### Films that contain scandium: calculated minimum direct gap and ionisation energy

For 9 films that contain scandium, the minimum direct gap and ionisation energy were calculated with r2SCAN+rVV10 using VASP, and the results are collected in the following table. Structural relaxation had been carried out with PBEsol before the properties were calculated.

\begin{tabular}{lrrrr}
\hline
crystal & crystal structure & film & minimum direct gap (eV) & ionisation energy (eV) \\
\hline
Sc2Al3N5(001) & – & 10 Å, Sc at the surface & 0.818 & 2.6 \\
Sc2CS(11-20) & P3m1 & 5.6 Å & 1.266 & 3.6 \\
Sc4InN5(001) & I4/m & 4.5 Å & 1.875 & 4.0 \\
ScAlN2(11-20) & P3m1 & 10.0 Å & 2.618 & 4.5 \\
ScGaO3(10-10) & P6\_3/mmc & 8.6 Å & 2.414 & 5.5 \\
Sc2S3(010) & C2/m & 16.4 Å & 1.477 & 5.7 \\
BaLaScHfO6(001) & – & 9 Å, Sc at the surface & 4.147 & 6.1 \\
ScTaO4(010) & P2/c & 11.4 Å & 4.506 & 7.3 \\
ScPO4(110) & I4\_1/amd & 4.7 Å & 4.748 & 8.2 \\
\hline
\end{tabular}

The minimum direct gap and the ionisation energy broadly rise together. Where the minimum direct gap is larger, the ionisation energy is usually higher too. Comparing ScAlN2(11-20) with Sc2S3(010) shows a departure from the tendency: ScAlN2(11-20) has the larger minimum direct gap (2.618 eV versus 1.477 eV) but the lower ionisation energy (4.5 eV versus 5.7 eV). Among all entries, the highest ionisation energy is found for ScPO4(110) and the lowest ionisation energy for Sc2Al3N5(001), with values of 8.2 eV and 2.6 eV respectively.